## Point defects in crystals that contain nitrogen compared by outward shift of the neighbours, maximum shift of a host atom and defect formation energy

For 11 point defects in crystals that contain nitrogen, the outward shift of the neighbours, maximum shift of a host atom and defect formation energy were calculated with MACE-MPA-0 in MACE 0.3.16. The results are listed in the table below.

```
crystal     crystal structure                                                                  defect  mean outward shift of neighbours (Å)  max. shift of a host atom (Å)  defect formation energy (eV)
WMoN2                P6_3/mmc                                             N vacancy, cell of 31 atoms                                -0.049                          0.060                           1.5
Zr7HfN8                  C2/m                              Zr vacancy (site 4 of 4), cell of 31 atoms                                 0.075                          0.107                           2.7
Hf3Ti3C2N4                 Cm                      Hf vacancy (next to 3 C and 3 N), cell of 35 atoms                                 0.053                          0.139                           4.7
Sc5InN6                  Cmmm                              Sc vacancy (site 1 of 3), cell of 23 atoms                                 0.130                          0.166                           8.2
AlN                  wurtzite  Al vacancy, −0.5% biaxial strain in the (0001) plane, cell of 35 atoms                                 0.213                          0.319                           5.5
YSc4N5                   C2/m                                             Y vacancy, cell of 49 atoms                                 0.119                          0.129                           6.7
Zr2Hf2C3N                 R3m                                       C-on-N antisite, cell of 32 atoms                                -0.011                          0.018                           1.8
Sc3AlGaN5                  Cm                     N vacancy (next to 1 Al and 5 Sc), cell of 29 atoms                                 0.097                          0.158                           3.2
Al7GaN8                    Cm                               N vacancy (site 8 of 8), cell of 31 atoms                                -0.058                          0.066                           5.3
HfNbCN                    R3m                                     Hf-on-Nb antisite, cell of 28 atoms                                -0.004                          0.038                          -1.3
Hf2CrCN2                 P3m1                      Hf vacancy (next to 3 C and 3 N), cell of 23 atoms                                 0.037                          0.148                           3.8
```

No crystal in the table exceeds the outward shift of the neighbours of the Al vacancy in AlN, which is 0.213 Å, and none falls below that of the N vacancy in Al7GaN8, which is -0.058 Å. In most of the table, where the outward shift of the neighbours is larger, the maximum shift of a host atom is larger as well.

The Zr vacancy in Zr7HfN8 and the Hf vacancy in Hf2CrCN2 run against this tendency. Although the outward shift of the neighbours of the Zr vacancy in Zr7HfN8 is larger, 0.075 Å as against 0.037 Å, its maximum shift of a host atom (0.107 Å) is smaller than that of the Hf vacancy in Hf2CrCN2 (0.148 Å). Likewise, the C-on-N antisite in Zr2Hf2C3N has a larger outward shift of the neighbours than the N vacancy in Al7GaN8 (-0.011 Å versus -0.058 Å), while the maximum shift of a host atom of the C-on-N antisite in Zr2Hf2C3N is smaller (0.018 Å versus 0.066 Å). The mean outward shift of the neighbours is 0.115 Å for the 3 crystals that contain scandium and 0.032 Å for all others. Defect energies are for neutral defects, with atoms exchanged with the pure elements.